## Crystals with the wurtzite structure: static permittivity, basal-plane phonon-limited electron mobility at 300 K, entropy at 298 K and basal-plane thermal expansion coefficient at 300 K

For 6 crystals with the wurtzite structure we calculated the static permittivity, basal-plane phonon-limited electron mobility at 300 K, entropy at 298 K and basal-plane thermal expansion coefficient at 300 K with PBEsol, using Quantum ESPRESSO. The results are collected in the table below. The mobility also draws on other calculations: HSE06 bands from VASP, and GGA electron–phonon couplings from Quantum ESPRESSO.

```json
[
  {"crystal": "BN", "static relative permittivity": 6.8, "basal-plane phonon-limited electron mobility at 300 K (cm²/(V s))": 2262.98, "entropy at 298 K (J/(K·mol of atoms))": 3, "basal-plane thermal expansion coefficient at 300 K (×10⁻⁶/K)": 1.66},
  {"crystal": "GaN", "static relative permittivity": 10.5, "basal-plane phonon-limited electron mobility at 300 K (cm²/(V s))": 1670.33, "entropy at 298 K (J/(K·mol of atoms))": 16, "basal-plane thermal expansion coefficient at 300 K (×10⁻⁶/K)": 3.80},
  {"crystal": "SiC", "static relative permittivity": 10.6, "basal-plane phonon-limited electron mobility at 300 K (cm²/(V s))": 1303.25, "entropy at 298 K (J/(K·mol of atoms))": 9, "basal-plane thermal expansion coefficient at 300 K (×10⁻⁶/K)": 2.21},
  {"crystal": "ZnS", "static relative permittivity": 8.8, "basal-plane phonon-limited electron mobility at 300 K (cm²/(V s))": 451.70, "entropy at 298 K (J/(K·mol of atoms))": 29, "basal-plane thermal expansion coefficient at 300 K (×10⁻⁶/K)": 6.73},
  {"crystal": "AlP", "static relative permittivity": 10.6, "basal-plane phonon-limited electron mobility at 300 K (cm²/(V s))": 398.12, "entropy at 298 K (J/(K·mol of atoms))": 21, "basal-plane thermal expansion coefficient at 300 K (×10⁻⁶/K)": 2.74},
  {"crystal": "AlAs", "static relative permittivity": 11.6, "basal-plane phonon-limited electron mobility at 300 K (cm²/(V s))": 182.49, "entropy at 298 K (J/(K·mol of atoms))": 28, "basal-plane thermal expansion coefficient at 300 K (×10⁻⁶/K)": 3.63}
]
```

Crystals with a higher static permittivity generally have a lower basal-plane phonon-limited electron mobility at 300 K. GaN and ZnS depart from this pattern: with 10.5 against 8.8, GaN has the higher static permittivity, yet its basal-plane phonon-limited electron mobility at 300 K of 1670.33 cm²/(V s) is higher than the 451.70 cm²/(V s) found for ZnS. GaN and AlP have almost the same static permittivity (10.5 and 10.6) but clearly different values of the basal-plane phonon-limited electron mobility at 300 K (1670.33 cm²/(V s) and 398.12 cm²/(V s)).